A table of band gaps for crystals of space group C2

We used SIESTA with revPBE to calculate the band gaps of 16 crystals of space group C2, and the table summarizes what came out. The mean atomic mass is not a result of the calculations but follows directly from the formula.

```json
[
  {"crystal": "VCo3NiMo", "band gap (eV)": 0.0, "mean atomic mass (u)": 63.7},
  {"crystal": "VCo2Ni2Mo", "band gap (eV)": 0.0, "mean atomic mass (u)": 63.7},
  {"crystal": "VCoNi3Mo", "band gap (eV)": 0.0, "mean atomic mass (u)": 63.7},
  {"crystal": "Al8Cu2PtRu", "band gap (eV)": 0.0, "mean atomic mass (u)": 53.3},
  {"crystal": "Al8Ni2PtRu", "band gap (eV)": 0.0, "mean atomic mass (u)": 52.4},
  {"crystal": "Al8Ag2PtRu", "band gap (eV)": 0.0, "mean atomic mass (u)": 60.6},
  {"crystal": "CdSi2PbO7", "band gap (eV)": 0.8, "mean atomic mass (u)": 44.3},
  {"crystal": "Si3SnS8", "band gap (eV)": 2.1, "mean atomic mass (u)": 38.3},
  {"crystal": "CdSi2SnO7", "band gap (eV)": 2.3, "mean atomic mass (u)": 36.3},
  {"crystal": "CdSi2GeO7", "band gap (eV)": 2.5, "mean atomic mass (u)": 32.1},
  {"crystal": "TiCdSi2O7", "band gap (eV)": 2.8, "mean atomic mass (u)": 29.9},
  {"crystal": "TiSiO4", "band gap (eV)": 3.6, "mean atomic mass (u)": 23.3},
  {"crystal": "HfTi2O6", "band gap (eV)": 3.7, "mean atomic mass (u)": 41.1},
  {"crystal": "HfCdSi2O7", "band gap (eV)": 3.7, "mean atomic mass (u)": 41.7},
  {"crystal": "Zr2HfO6", "band gap (eV)": 4.8, "mean atomic mass (u)": 50.8},
  {"crystal": "Si2CO6", "band gap (eV)": 6.0, "mean atomic mass (u)": 18.2}
]
```

Replacing one element by its heavier group neighbours lowers the band gap at each step: CdSi2GeO7 2.5 eV, CdSi2SnO7 2.3 eV, CdSi2PbO7 0.8 eV. As a rule, though not in every case, the crystals with a larger band gap are those with a lower mean atomic mass. A counterexample is Zr2HfO6, whose band gap (4.8 eV) is larger than that of CdSi2SnO7 (2.3 eV) but whose mean atomic mass (50.8 u) is higher than the value for CdSi2SnO7 (36.3 u). Taken as a group, the 9 crystals that contain oxygen average 3.4 eV in band gap, against 0.3 eV for all other entries. As is usual for revPBE, the calculated band gaps are likely smaller than measured ones.